This table gives the maximum gap near the Fermi level and change in volume per atom of 7 point defects in crystals that contain antimony. The figures were calculated, using r2SCAN+D3(BJ)-ATM within the unnamed code.

| crystal | crystal structure | defect | max. gap near the Fermi level (eV) | change in volume (%) |
|---|---|---|---|---|
| InSbS | C2/m | Te-doped, cell of 36 atoms | 1.27 | 1.80 |
| HfTi2Pt4Sb4 | I-42m | Zr-doped, cell of 44 atoms | 1.07 | 0.69 |
| Sb2Te2Se | R-3m | S-doped, cell of 35 atoms | 0.30 | -1.04 |
| Sb2TeSe2 | R3m | P-doped, cell of 35 atoms | 0.50 | -1.20 |
| GaSb | zinc blende | As-doped, cell of 32 atoms | 0.48 | -1.40 |
| ScPtSb | half-Heusler | Ca-doped, cell of 48 atoms | 0.76 | 0.75 |
| Ga4GeSb2Se | I-42m | S-doped, cell of 40 atoms | 0.36 | -0.75 |

As a general trend, a crystal with a larger change in volume per atom tends to have a larger maximum gap near the Fermi level too. The trend does not hold for S-doped Sb2Te2Se and As-doped GaSb. Although the change in volume per atom of S-doped Sb2Te2Se is larger (-1.04 % against -1.40 %), its maximum gap near the Fermi level of 0.30 eV is smaller than the 0.48 eV of As-doped GaSb. The maximum gap near the Fermi level ranges from 0.30 eV for S-doped Sb2Te2Se up to 1.27 eV for Te-doped InSbS. The 3 crystals that contain selenium have a mean maximum gap near the Fermi level of 0.39 eV, the others a mean of 0.90 eV.